This section turns to 7 point defects in crystals that contain carbon, whose change in volume per atom, maximum gap near the Fermi level and distance to the site's neighbours were computed with PBEsol as implemented in GPAW and are listed in the table that follows.

| crystal | crystal structure | defect | change in volume (%) | max. gap near the Fermi level (eV) | mean distance to neighbours (Å) |
|---|---|---|---|---|---|
| TiC | zinc blende | As-doped, cell of 32 atoms | 3.3 | 0.25 | 2.4438 |
| Si5SnC6 | P3m1 | 16.7% N | −0.7 | 0.61 | 1.9125 |
| Al4C3 | R-3m | Zn-doped, cell of 28 atoms | 0.5 | 0.98 | 2.0734 |
| SiC | zinc blende | Al-doped, cell of 32 atoms | 1.0 | 1.24 | 1.9872 |
| Si6GeC5 | R3 | As-doped, cell of 48 atoms | −0.2 | 1.41 | 2.2617 |
| GeC | P6_3mc | B-doped, −2% biaxial strain in the (0001) plane, cell of 32 atoms | −1.1 | 1.87 | 1.7487 |
| C | R-3m | 1.85% P, +0.5% biaxial strain in the (111) plane | 1.1 | 3.61 | 1.6991 |

The largest distance to the site's neighbours in the table is found for As-doped TiC, namely 2.4438 Å, and the smallest for C with 1.85% P, namely 1.6991 Å. Broadly speaking, the maximum gap near the Fermi level falls as the distance to the site's neighbours rises in this set, so that crystals with a larger distance to the site's neighbours mostly show a smaller maximum gap near the Fermi level. As-doped Si6GeC5 runs against this tendency: its distance to the site's neighbours of 2.2617 Å is larger than that of Si5SnC6 with 16.7% N (1.9125 Å), yet its maximum gap near the Fermi level, 1.41 eV, is larger than the 0.61 eV found for Si5SnC6 with 16.7% N.